For 17 crystals of three elements, the table gives the maximum atomic spin moments. These are calculated values, obtained with MS2 in VASP 6.6.1. Before these calculations, the structures were relaxed with a different method, PBE. The mean atomic mass is fixed by the composition, so it is given here without any calculation.

```
crystal	max. spin moment of an atom (μB)	mean atomic mass (u)
GdScO3 (Pmm2)	6.816	50.04
NaDyS2 (R-3m)	4.715	62.40
MnAs2O6 (P-31m)	4.590	33.42
Sc2FeS4 (spinel)	3.411	39.14
KFeTe2 (C2/c)	3.118	87.54
Mn3RuO8 (Pm)	2.709	32.82
CoSnO2 (Pmmm)	2.231	52.41
Co2BrN (P3m1)	2.217	52.94
Fe3OsB4 (Pm)	2.090	50.13
NbVO4 (I4_1md)	1.771	34.64
CaVS3 (P4mm)	1.249	37.44
Al2CoNi (Imm2)	1.026	42.90
CdNi2O4 (I4_1/amd)	0.941	41.97
Ni2AuIr (Pmmm)	0.682	126.64
Na2IrO3 (C2/m)	0.624	47.70
HgRu3C (Pm-3m)	0.603	103.16
TiNbO4 (I-4m2)	0.510	34.13
```

The maximum atomic spin moment is largest for GdScO3, at 6.816 μB, and smallest for TiNbO4, at 0.510 μB. The mean atomic mass and the maximum atomic spin moment do not appear to be related in any clear way here. Although GdScO3 and Fe3OsB4 are nearly equal in mean atomic mass, at 50.04 u and 50.13 u, they differ clearly in maximum atomic spin moment, at 6.816 μB and 2.090 μB.